### Calculated change in volume per atom and distance to the site's neighbours of point defects in crystals that contain germanium

This report covers 9 point defects in crystals that contain germanium. Their change in volume per atom and distance to the site's neighbours were obtained from MACE-MPA-0 calculations carried out in MACE 0.3.16 and are given in the following table.

| crystal | crystal structure | defect | change in volume (%) | mean distance to neighbours (Å) |
|---|---|---|---|---|
| Si3GeSnC3 | Cm | 8.33% P | 0.4 | 2.1178 |
| Si5Ge6Sn | P3m1 | B-doped, cell of 48 atoms | −1.5 | 2.1838 |
| GeS2 | Fdd2 | Sn-doped, cell of 36 atoms | 1.1 | 2.4369 |
| SiGe4Sn | P3m1 | Al-doped, cell of 24 atoms | 1.0 | 2.5101 |
| Fe3Ge2 | P-6m2 | 5.56% Al | 1.2 | 2.5495 |
| Si3Ge | R-3m | Sb-doped, cell of 32 atoms | 1.3 | 2.5767 |
| MnNiGe | P6_3/mmc | 8.33% Au | 2.5 | 2.7252 |
| Ta3SiGe5 | C2 | Hf-doped, cell of 27 atoms | 0.9 | 2.8095 |
| ZnCu2GeSe4 | I-42m | 12.5% Pb | 4.9 | 2.8753 |

Crystals with a larger distance to the site's neighbours tend to have a larger change in volume per atom as well, although the relation is not strict. One departure from the trend concerns Hf-doped Ta3SiGe5 and Fe3Ge2 with 5.56% Al. With a distance to the site's neighbours of 2.8095 Å, Hf-doped Ta3SiGe5 lies above Fe3Ge2 with 5.56% Al at 2.5495 Å, but its change in volume per atom, 0.9 %, is smaller than that of Fe3Ge2 with 5.56% Al, 1.2 %. A distinction can be drawn between the 3 crystals that contain tin, with a mean change in volume per atom of 0.0 %, and the rest, with 2.0 %.